Results for crystals of space group Amm2: band gap and formation energy

Using VASP at the SCAN level, we calculated the band gap and formation energy of 9 crystals of space group Amm2. The values are listed below.

```
crystal      band gap (eV)  formation energy (eV/atom)
Zr2TiTaN2              0.0                     -1.2991
Si4GeC3                0.0                      0.1784
KLaZr2O6               3.8                     -3.5813
GeSn4C3                0.0                      0.8383
Al4Sb3As               0.8                     -0.2756
KLaHf2O6               4.1                     -3.6645
Sc2Hf4FeSb2            0.0                     -0.4302
In4Sb3As               0.0                     -0.1963
MgZnCd2O4              0.9                     -1.7030
```

There is a general tendency for the formation energy to fall as the band gap rises: a larger band gap mostly goes with a lower formation energy. The trend does not hold everywhere. Compare Al4Sb3As and Zr2TiTaN2, with a band gap of 0.8 eV and 0.0 eV respectively. Although Al4Sb3As has the larger band gap, its formation energy of -0.2756 eV/atom is higher than the -1.2991 eV/atom found for Zr2TiTaN2.